I ran PBE calculations in GPAW for 20 crystals that contain germanium, and the table collects their mean nearest-neighbour distance and elastic constant C44. I took the mean atomic mass straight from the formula, not from the calculations.

```
crystal      structure  mean atomic mass (u)  mean nearest-neighbour distance (Å)  C44 (GPa)
BeGeAs2          I-42d                 57.87                                 2.32      62.28
TaGe            I4_1md                126.79                                 2.63      34.39
Li9Ge4        P6_3/mmc                 27.15                                 2.60      19.35
ZnGeP2           I-42d                 49.99                                 2.37      62.49
Ge3N4            I-43d                 39.13                                 1.87     144.08
Ge5C3            P-43m                 49.90                                 2.11     111.79
ZrGeO4           I-4m2                 37.98                                 1.95      42.30
Ge4Te3S            R3m                 88.17                                 2.67      29.78
MgGeN2            P3m1                 31.24                                 1.90      54.73
Si3Ge2Sn          P3m1                 58.04                                 2.46      40.85
NiGe         CsCl type                 65.66                                 2.58       9.44
Cu3Ge       Cu3Au type                 65.82                                 2.64      48.09
Si2Ge3Pb         I-4m2                 80.21                                 2.50      40.97
SiGe              R-3m                 50.36                                 2.42      49.18
Ge2SeS          P4/mmm                 64.07                                 2.77      32.04
Ge2PbTe3         P-3m1                122.54                                 3.06      49.57
HfNiGe    half-Heusler                103.27                                 2.54      86.22
CdAg2Ge        Heusler                100.19                                 2.92      12.51
GeS                R3m                 52.34                                 2.56      36.44
Si2Ge            P-3m1                 42.93                                 2.39      51.72
```

Sorting by mean nearest-neighbour distance puts the crystals roughly, but not exactly, in order of falling elastic constant C44. HfNiGe does not fit the trend. Compared with ZrGeO4, its mean nearest-neighbour distance is larger (2.54 Å against 1.95 Å), while its elastic constant C44 is higher (86.22 GPa against 42.30 GPa). I also found Ge2PbTe3 and NiGe going against it. With 3.06 Å against 2.58 Å, Ge2PbTe3 has a larger mean nearest-neighbour distance than NiGe, while its elastic constant C44 of 49.57 GPa is higher than that of NiGe, which is 9.44 GPa. Elastic constant C44 ranges from 9.44 GPa for NiGe up to 144.08 GPa for Ge3N4. NiGe and HfNiGe are close in mean nearest-neighbour distance, at 2.58 Å and 2.54 Å, yet their elastic constants C44 are 9.44 GPa and 86.22 GPa.